Computed density and mean nearest-neighbour distance in crystals of space group Fmmm

We calculated the density and mean nearest-neighbour distance of 8 crystals of space group Fmmm with LDA in CP2K 2026.2 and give the results in the table. Unlike the other columns, the mean atomic mass comes from the formula, not from the calculations.

| crystal | density (g/cm³) | mean atomic mass (u) | mean nearest-neighbour distance (Å) |
|---|---|---|---|
| GaIn2 | 7.4 | 99.8 | 3.03 |
| GaInTeSe | 6.2 | 97.8 | 2.69 |
| AlCuSn | 6.8 | 69.7 | 2.65 |
| AlTlCu | 8.7 | 98.3 | 2.64 |
| AlInCu | 6.9 | 68.4 | 2.61 |
| AlGaCu | 6.2 | 53.4 | 2.51 |
| Sc2GaInN4 | 6.3 | 41.3 | 2.18 |
| C | 2.3 | 12.0 | 1.41 |

No crystal here has a mean nearest-neighbour distance above that of GaIn2, which is 3.03 Å, and none has one below that of C, which is 1.41 Å. As a tendency, the crystals with the higher mean atomic masses are also those with the larger mean nearest-neighbour distances, with some exceptions.

One case against the tendency: AlTlCu has a mean atomic mass of 98.3 u and GaInTeSe one of 97.8 u, but the mean nearest-neighbour distance of AlTlCu (2.64 Å) is smaller than that of GaInTeSe (2.69 Å). Replacing one element by the next heavier one of its group raises the mean nearest-neighbour distance each time: AlGaCu 2.51 Å, AlInCu 2.61 Å, AlTlCu 2.64 Å.